# Calculated electron affinity, band gap and ionisation energy of films that contain aluminium

This table gives calculated values of the electron affinity, band gap and ionisation energy for 9 films that contain aluminium, with every calculation done in VASP at the HSE06 level. Before these calculations, the structures of the crystals had been relaxed with a different method, PBEsol.

| crystal | crystal structure | film | electron affinity (eV) | band gap (eV) | ionisation energy (eV) |
|---|---|---|---|---|---|
| Al2GaSb3(11-20) | P3m1 | 6.5 Å | 4.7 | 0.5 | 5.211 |
| AlGaSbAs(11-20) | R3m | 6.3 Å | 4.7 | 0.6 | 5.311 |
| Al2PN(11-20) | R3m | 10.3 Å | 3.8 | 1.6 | 5.326 |
| Al3SbAs2(100) | Imm2 | 8.3 Å | 4.0 | 1.7 | 5.659 |
| YAl2InN4(11-20) | R3m | 7.8 Å | 2.8 | 1.7 | 4.537 |
| Al2In2PN3(010) | Cm | 5.3 Å | 4.1 | 1.9 | 5.957 |
| YAl2N3(110) | Cmc2_1 | 5.0 Å | 1.5 | 2.5 | 4.064 |
| ScAlN2(110) | P4/mmm | 8.6 Å | 1.7 | 2.5 | 4.249 |
| AlN(001) | rock salt | 6.1 Å | 1.4 | 4.2 | 5.657 |

At 4.2 eV, the band gap of AlN(001) is the largest in the table, whereas Al2GaSb3(11-20) has the smallest band gap, with 0.5 eV. The electron affinity and the band gap appear to be inversely linked, since a larger electron affinity generally comes with a smaller band gap in this set. Al2In2PN3(010) does not follow this trend, however: its electron affinity is larger than that of Al2PN(11-20) (4.1 eV against 3.8 eV), yet its band gap, 1.9 eV, is larger than the 1.6 eV of Al2PN(11-20). A mean band gap of 0.9 eV is found for the 3 crystals that contain antimony, against 2.4 eV for all the others.